The outward shift of the neighbours, maximum shift of a host atom and defect formation energy reported here for 10 point defects in crystals that contain oxygen are calculated values. I obtained them with MACE-MPA-0, as implemented in MACE, and list them in the table.

```json
[
  {"crystal": "SrCaAl2O6", "crystal structure": "P4/mmm", "defect": "O vacancy (site 2 of 2), cell of 29 atoms", "mean outward shift of neighbours (Å)": 0.189, "max. shift of a host atom (Å)": 0.21, "defect formation energy (eV)": 0.051},
  {"crystal": "AlGaIn2O6", "crystal structure": "P-6m2", "defect": "Ga-on-In antisite, cell of 30 atoms", "mean outward shift of neighbours (Å)": -0.131, "max. shift of a host atom (Å)": 0.13, "defect formation energy (eV)": -0.352},
  {"crystal": "LiAlO2", "crystal structure": "P4_12_12", "defect": "O vacancy, cell of 31 atoms", "mean outward shift of neighbours (Å)": 0.028, "max. shift of a host atom (Å)": 0.46, "defect formation energy (eV)": 6.755},
  {"crystal": "Hf2SiSnO8", "crystal structure": "Cmm2", "defect": "O vacancy (site 4 of 4), cell of 23 atoms", "mean outward shift of neighbours (Å)": 0.021, "max. shift of a host atom (Å)": 0.34, "defect formation energy (eV)": 4.132},
  {"crystal": "Al2Ga2GeO8", "crystal structure": "Cm", "defect": "Ga vacancy (4-fold site), cell of 25 atoms", "mean outward shift of neighbours (Å)": 0.072, "max. shift of a host atom (Å)": 0.13, "defect formation energy (eV)": 9.167},
  {"crystal": "Ba2LaTaO6", "crystal structure": "C2/m", "defect": "La-on-Ba antisite, cell of 30 atoms", "mean outward shift of neighbours (Å)": -0.304, "max. shift of a host atom (Å)": 0.33, "defect formation energy (eV)": -0.367},
  {"crystal": "Li6BrClO2", "crystal structure": "P4/mmm", "defect": "Li vacancy (10-fold site), cell of 29 atoms", "mean outward shift of neighbours (Å)": 0.125, "max. shift of a host atom (Å)": 0.13, "defect formation energy (eV)": 2.852},
  {"crystal": "ZrHf3O8", "crystal structure": "Pmm2", "defect": "Zr-on-Hf antisite (site 1 of 2), cell of 48 atoms", "mean outward shift of neighbours (Å)": 0.030, "max. shift of a host atom (Å)": 0.03, "defect formation energy (eV)": 0.594},
  {"crystal": "SiSn3O8", "crystal structure": "Immm", "defect": "Sn vacancy (site 2 of 2), cell of 35 atoms", "mean outward shift of neighbours (Å)": 0.048, "max. shift of a host atom (Å)": 0.18, "defect formation energy (eV)": 9.874},
  {"crystal": "Mg3Zn2CdO6", "crystal structure": "Cm", "defect": "Cd-on-Zn antisite (site 1 of 2), cell of 36 atoms", "mean outward shift of neighbours (Å)": 0.176, "max. shift of a host atom (Å)": 0.19, "defect formation energy (eV)": 0.978}
]
```

Across this set, the maximum shift of a host atom does not follow the outward shift of the neighbours in any clear way. In this set, the maximum shift of a host atom is largest for the O vacancy in LiAlO2 and smallest for the Zr-on-Hf antisite in ZrHf3O8, at 0.46 Å and 0.03 Å respectively. All defects are neutral, and their energies refer to atoms exchanged with the pure elements.